For 8 crystals that contain vanadium, the density and mean nearest-neighbour distance have been calculated with MACE-MPA-0, using MACE. The results are collected in the table below. The mean atomic mass listed in the table is not a result of the calculations but follows directly from the chemical formula.

| crystal | structure | density (g/cm³) | mean nearest-neighbour distance (Å) | mean atomic mass (u) |
|---|---|---|---|---|
| V2Zn3Al3 | C222 | 5.529 | 2.596 | 47 |
| HfVAlC | P-6m2 | 7.817 | 2.307 | 67 |
| VPt4Ge | P-6m2 | 16.250 | 2.579 | 151 |
| VMnAs | P4/nmm | 7.398 | 2.478 | 60 |
| MgVF5 | C2/c | 3.121 | 1.957 | 24 |
| VGaO3 | R3c | 5.407 | 1.951 | 34 |
| Zr6VTe2 | P-62m | 7.326 | 2.842 | 95 |
| VSiGe | P4mm | 6.140 | 2.582 | 51 |

On the whole, density and mean atomic mass move in the same direction across the table, although individual crystals depart from this. This does not hold for HfVAlC and Zr6VTe2. The density is 7.817 g/cm³ for HfVAlC and 7.326 g/cm³ for Zr6VTe2, while the mean atomic mass is 67 u and 95 u, so the mean atomic mass of HfVAlC is lower. The lower density of Zr6VTe2 relative to HfVAlC, despite its heavier atoms, is explained by its volume per atom of 21.50 Å³, compared with 14.26 Å³ for HfVAlC. The values of density are bounded by those of VPt4Ge and MgVF5, at 16.250 g/cm³ and 3.121 g/cm³ respectively.